## Calculated effective hole mass, shear modulus and bulk modulus for crystals of three elements

Calculations with revPBE in SIESTA provide the effective hole mass, shear modulus and bulk modulus of the 13 crystals of three elements compiled below.

<table>
<tr><th>crystal</th><th>structure</th><th>hole mass (mₑ)</th><th>shear modulus (GPa)</th><th>bulk modulus (GPa)</th></tr>
<tr><td>SnSiO3</td><td>cubic perovskite</td><td>0.42</td><td>119</td><td>201.56</td></tr>
<tr><td>Al3Sb2As</td><td>Imm2</td><td>0.19</td><td>33</td><td>52.55</td></tr>
<tr><td>CdPbSe2</td><td>R-3m</td><td>0.49</td><td>21</td><td>48.68</td></tr>
<tr><td>ScInN2</td><td>P-4m2</td><td>1.17</td><td>44</td><td>121.89</td></tr>
<tr><td>LiBiO3</td><td>R-3</td><td>3.67</td><td>20</td><td>53.34</td></tr>
<tr><td>Pb2SeS</td><td>P3m1</td><td>0.42</td><td>19</td><td>28.68</td></tr>
<tr><td>HfGeO4</td><td>Cmmm</td><td>1.78</td><td>102</td><td>190.18</td></tr>
<tr><td>InBN2</td><td>P-4m2</td><td>0.29</td><td>104</td><td>191.77</td></tr>
<tr><td>Al3As2P</td><td>P3m1</td><td>0.27</td><td>43</td><td>69.96</td></tr>
<tr><td>YAlN2</td><td>P3m1</td><td>2.02</td><td>44</td><td>127.77</td></tr>
<tr><td>YIn2N3</td><td>P-3m1</td><td>0.67</td><td>82</td><td>144.02</td></tr>
<tr><td>Cu3AgCl4</td><td>P-43m</td><td>1.24</td><td>4</td><td>41.73</td></tr>
<tr><td>ZnSiN2</td><td>P3m1</td><td>0.58</td><td>85</td><td>154.69</td></tr>
</table>

The smallest effective hole mass in the table is that of Al3Sb2As (0.19 mₑ), and the largest effective hole mass is that of LiBiO3 (3.67 mₑ). Sorting the crystals by effective hole mass does not produce any clear ordering in shear modulus. Separating the 3 crystals that contain oxygen from the others gives mean effective hole mass values of 1.96 mₑ and 0.73 mₑ, respectively.